**Electron affinity and band gap of films that contain indium**

The table below lists the electron affinity and band gap of 9 films that contain indium, calculated with HSE06 in VASP. Each crystal structure was first relaxed with PBE, and the calculations were then performed on the relaxed structures.

```
crystal,crystal structure,film,electron affinity (eV),band gap (eV)
LaInCu2O4(010),C2/m,9.1 Å,2.328,2.475
In2PN(11-20),P3m1,3.9 Å,3.500,2.428
AlInCdO4(11-20),R3m,5.0 Å,4.322,2.192
InAs(10-10),wurtzite,3.8 Å,3.496,1.976
InP(110),–,"8 Å, P at the surface",3.714,1.930
In3AsP2(100),I-4m2,8.5 Å,3.799,1.695
AlIn2P3(11-20),P3m1,6.2 Å,4.490,1.365
AlGaInAs3(11-20),P3m1,6.3 Å,4.506,1.025
InN(110),zinc blende,14.3 Å,4.932,0.859
```

- LaInCu2O4(010) has the largest band gap in the table, at 2.475 eV, whereas the smallest band gap belongs to InN(110), at 0.859 eV.
- The band gap and the electron affinity broadly move in opposite directions. A crystal with a larger band gap will usually have a smaller electron affinity, though not always.
- The trend does not hold everywhere. Compare AlInCdO4(11-20) and InP(110), with a band gap of 2.192 eV and 1.930 eV respectively. Although AlInCdO4(11-20) has the larger band gap, its electron affinity of 4.322 eV is larger than the 3.714 eV found for InP(110).
- Compare LaInCu2O4(010) and In2PN(11-20). Their band gaps are close, 2.475 eV and 2.428 eV, yet their electron affinities are not: 2.328 eV for LaInCu2O4(010) against 3.500 eV for In2PN(11-20).